Calculated net spin moment per atom, degree of spin polarisation near the Fermi level and density of crystals of space group Pm

Calculations with PBEsol, carried out in VASP, yielded the net spin moment per atom, degree of spin polarisation near the Fermi level and density of the 6 crystals of space group Pm shown in the table.

```
crystal,net moment per atom (μB),degree of spin polarisation (%),density (g/cm³)
CeBrCl2,0.250,100.00,4.578
TiAl3N4,0.124,78.35,3.517
Fe3CoB4,0.409,74.19,7.283
Co3Ni3Pt2,0.953,70.66,12.984
VPt4Si3,0.219,25.51,12.798
CrMoBiSb3,0.518,22.19,8.656
```

- The density ranges from 3.517 g/cm³ for TiAl3N4 to 12.984 g/cm³ for Co3Ni3Pt2.
- Crystals with a higher degree of spin polarisation near the Fermi level tend to have a lower density.
- One departure is seen for Co3Ni3Pt2, whose degree of spin polarisation near the Fermi level of 70.66 % is higher than the 22.19 % of CrMoBiSb3, while its density of 12.984 g/cm³ is higher than the 8.656 g/cm³ of CrMoBiSb3.